Each row of the table is one of 12 films with (001) faces. The columns give density of states near the Fermi level and mean nearest-neighbour distance, calculated with PBEsol and the unnamed program.

```
crystal	crystal structure	film	DOS within 0.2 eV of the Fermi level (states/eV per atom)	mean nearest-neighbour distance (Å)
YMnS2(001)	–	11 Å, Mn at the surface	0.415	2.508
Hf2Ta3(001)	C2/m	11.6 Å	1.337	2.762
ThN(001)	–	13 Å, Th at the surface	0.427	2.494
ScAs(001)	rock salt	10.8 Å	0.137	2.668
GdYS2(001)	–	11 Å, Gd at the surface	0.933	2.695
Sc3Ti2As5(001)	–	14 Å, Ti at the surface	0.578	2.580
Lu2Sc3As5(001)	–	14 Å, Lu at the surface	0.138	2.699
Y2Sc3As5(001)	–	14 Å, Y at the surface	0.139	2.700
Fe3Co2(001)	I4/mmm	14.1 Å	0.908	2.403
YS(001)	–	11 Å, Y at the surface	0.511	2.689
YC2(001)	I4/mmm	6.1 Å	0.282	1.642
LuYS2(001)	–	11 Å, Lu at the surface	0.529	2.642
```

Look at the column for the density of states near the Fermi level. Its largest entry, 1.337 states/eV per atom, is that of Hf2Ta3(001). Its smallest entry, 0.137 states/eV per atom, is that of ScAs(001). Now we compare the mean nearest-neighbour distance with the density of states near the Fermi level. In this table, no clear relation between them can be seen. Compare GdYS2(001) and Lu2Sc3As5(001). Their mean nearest-neighbour distances are nearly equal, 2.695 Å and 2.699 Å. Their densities of states near the Fermi level differ clearly, 0.933 states/eV per atom against 0.138 states/eV per atom. We now average the density of states near the Fermi level over two groups. For the 4 crystals that contain scandium, the mean is 0.248 states/eV per atom. For all others it is 0.668 states/eV per atom.